Calculated values of longitudinal speed of sound and mean nearest-neighbour distance are reported here for 13 crystals of space group I4/mmm. All calculations used SevenNet-0 as implemented in SevenNet 0.13.0.

```
crystal        longitudinal speed of sound (km/s)  mean nearest-neighbour distance (Å)
SrCaCo2O4                                     5.4                                2.129
Ba2CaNb4PbO12                                 6.2                                2.218
Ba4Hf2TiNbO12                                 6.1                                2.229
Zr4TiC2N3                                     7.7                                2.234
Ba2NbO4                                       4.7                                2.253
Hf2TiP2O                                      5.2                                2.328
K2CaH4                                        5.1                                2.358
HfCu2Si2                                      4.7                                2.422
Ba4Zr2Hf2S11O                                 4.9                                2.586
Sr4P2O                                        4.7                                2.697
Na5Br4F                                       3.6                                2.713
Ta2Mo3                                        4.7                                2.762
Ag5Au4                                        3.0                                2.934
```

Mean nearest-neighbour distance and longitudinal speed of sound tend to move in opposite directions here. Crystals with a larger mean nearest-neighbour distance mostly show a lower longitudinal speed of sound. The tendency does not hold for Zr4TiC2N3 compared with SrCaCo2O4. With mean nearest-neighbour distance values of 2.234 Å and 2.129 Å, their longitudinal speeds of sound are 7.7 km/s and 5.4 km/s, so the longitudinal speed of sound of Zr4TiC2N3 is higher.